For 13 copper-doped crystals, distance to the site's neighbours, substitution energy and maximum gap near the Fermi level were computed at the PBEsol level with the unnamed code, as listed below.

\begin{tabular}{lrrrrr}
\hline
crystal & crystal structure & defect & mean distance to neighbours (Å) & substitution energy (eV) & max. gap near the Fermi level (eV) \\
\hline
NiO & R-3m & Cu-doped, cell of 28 atoms & 2.12 & 0.47 & 0.259 \\
Pb7Te2S5 & C2/m & Cu-doped, cell of 28 atoms & 2.77 & 1.54 & 0.342 \\
Zr2InPd2Sb & I-42d & Cu-doped, cell of 24 atoms & 2.70 & 1.56 & 0.350 \\
MgGeAs2 & I-42d & Cu-doped, cell of 40 atoms & 2.33 & 1.97 & 0.561 \\
In2O3 & R-3c & Cu-doped, cell of 30 atoms & 2.06 & 3.83 & 0.615 \\
MgZnO2 & P3m1 & Cu-doped, cell of 32 atoms & 1.98 & 2.64 & 0.790 \\
CdS & R3m & Cu-doped, −0.75\% biaxial strain in the (111) plane, cell of 32 atoms & 2.29 & 1.49 & 0.805 \\
Hf3N4 & I-43d & Cu-doped, cell of 28 atoms & 2.35 & 7.66 & 0.846 \\
Ag2S3 & Fdd2 & Cu-doped, cell of 30 atoms & 2.21 & -0.34 & 1.054 \\
MgWO4 & P2/c & Cu-doped, cell of 24 atoms & 2.08 & 5.40 & 1.893 \\
MgMoO4 & C2/m & Cu-doped, cell of 24 atoms & 2.08 & 5.41 & 2.115 \\
LaAlO3 & R-3c & Cu-doped, cell of 70 atoms & 1.96 & 7.40 & 2.788 \\
BN & wurtzite & Cu-doped, cell of 48 atoms & 1.82 & 8.16 & 4.353 \\
\hline
\end{tabular}

- Cu-doped BN has the highest substitution energy in the table, 8.16 eV, and Cu-doped Ag2S3 the lowest, −0.34 eV.
- As a rule, the entries with higher substitution energies also show larger maximum gaps near the Fermi level.
- Cu-doped MgGeAs2 and Cu-doped Ag2S3 go against this: Cu-doped MgGeAs2 has the higher substitution energy (1.97 eV against −0.34 eV), yet its maximum gap near the Fermi level is smaller, 0.561 eV against 1.054 eV.
- Averaged over the 3 crystals that contain sulfur, the substitution energy is 0.90 eV. The remaining entries average 4.45 eV.

The defects carry no charge. Each energy assumes atoms are exchanged with the pure elements.